# Table of effective hole mass and formation energy for crystals that contain aluminium

The effective hole mass and formation energy listed here for 11 crystals that contain aluminium are calculated values (LDA, CP2K 2026.2).

```
crystal       structure  hole mass (mₑ)  formation energy (eV/atom)
Al3GaO6              Cm           3.872                      -3.041
ScZnAlO4            R3m           1.738                      -2.790
Zn2AlAgSO3           Cm           2.335                      -1.561
Sc2Al2InN5         C2/m           0.534                      -1.518
CaMgAlAgS4          I-4           1.763                      -1.288
Al5InP6            C222           0.357                      -0.565
Al4As3P           P-43m           0.262                      -0.530
Al2TeSe            P3m1           0.307                      -0.513
AlGa2InP4            Pm           0.229                      -0.405
AlGa3InAs3P2         Cm           0.142                      -0.361
Al2BP3             P3m1           0.343                      -0.331
```

- Of all entries, Al2BP3 reaches the highest formation energy, -0.331 eV/atom, while Al3GaO6 has the lowest formation energy, -3.041 eV/atom.
- On the whole, the formation energy is lower for crystals whose effective hole mass is larger.
- An exception: Al2BP3 has a larger effective hole mass than Al4As3P (0.343 mₑ against 0.262 mₑ), yet its formation energy is higher (-0.331 eV/atom against -0.530 eV/atom).
- Mean formation energy: -2.464 eV/atom for the 3 crystals that contain oxygen, -0.689 eV/atom for the remaining ones.
- For ScZnAlO4, the effective hole mass is 1.738 mₑ and the formation energy is -2.790 eV/atom. For CaMgAlAgS4, they are 1.763 mₑ and -1.288 eV/atom. The effective hole masses nearly agree, while the formation energies do not.